We calculated the density of states near the Fermi level, Fermi velocity and net spin moment per atom of 7 crystals that contain phosphorus with PBE, using the unnamed code, and the results are collected in the table.

| crystal | structure | DOS within 0.2 eV of the Fermi level (states/eV per atom) | mean Fermi velocity (×10⁵ m/s) | net moment per atom (μB) |
|---|---|---|---|---|
| NiSnPF | P4/mmm | 1.1 | 2.3 | 0.2 |
| VMnP2 | P-3m1 | 0.7 | 2.5 | 0.4 |
| MnCrP2 | P-3m1 | 0.6 | 2.9 | 0.3 |
| TiMnP2 | P-3m1 | 0.7 | 3.0 | 0.6 |
| TiMnAsP | P3m1 | 0.7 | 3.0 | 0.7 |
| NbMnP2 | P-3m1 | 0.6 | 3.0 | 0.5 |
| CoSnPF | P4/mmm | 0.6 | 3.9 | 0.5 |

There is a tendency here: where the Fermi velocity is higher, the net spin moment per atom is mostly larger as well. The tendency does not always hold. For CoSnPF the Fermi velocity is 3.9 ×10⁵ m/s, for TiMnAsP it is 3.0 ×10⁵ m/s. The net spin moment per atom of CoSnPF is 0.5 μB, which is smaller than the 0.7 μB of TiMnAsP.